We calculated the maximum atomic spin moment and maximum gap near the Fermi level of 8 point defects in crystals that contain oxygen with SCAN+rVV10, using VASP 6.6.1. The results are listed below. All structures had been relaxed beforehand with r2SCAN.

| crystal | crystal structure | defect | max. spin moment of an atom (μB) | max. gap near the Fermi level (eV) |
|---|---|---|---|---|
| TiZnO3 | R3c | Cu-doped, cell of 40 atoms | 0.69 | 1.2 |
| LaGaO3 | R-3c | Hg-doped, cell of 30 atoms | 0.20 | 2.7 |
| CrIn2TeO8 | Cmmm | F-doped, cell of 24 atoms | 2.81 | 0.7 |
| ZrO2 | P2_1/c | 6.25% Lu | 0.10 | 4.0 |
| SiO2 | P4_12_12 | 6.25% Fe | 3.23 | 2.5 |
| Ba2LaNbO6 | I4/m | Ba-on-La antisite, cell of 40 atoms | 0.14 | 3.6 |
| CaSnO3 | R-3 | 12.5% Ga | 0.11 | 3.6 |
| BaO | NiAs type | Rb-doped, cell of 36 atoms | 0.06 | 3.0 |

The maximum atomic spin moment and the maximum gap near the Fermi level tend to move in opposite directions: a larger maximum atomic spin moment usually comes with a smaller maximum gap near the Fermi level. The Ba-on-La antisite in Ba2LaNbO6 and Rb-doped BaO run counter to this tendency. The maximum atomic spin moment of the Ba-on-La antisite in Ba2LaNbO6 (0.14 μB) exceeds that of Rb-doped BaO (0.06 μB), whereas the maximum gap near the Fermi level of the Ba-on-La antisite in Ba2LaNbO6 (3.6 eV) is larger than that of Rb-doped BaO (3.0 eV). The maximum atomic spin moment is largest for SiO2 with 6.25% Fe, at 3.23 μB, and smallest for Rb-doped BaO, at 0.06 μB.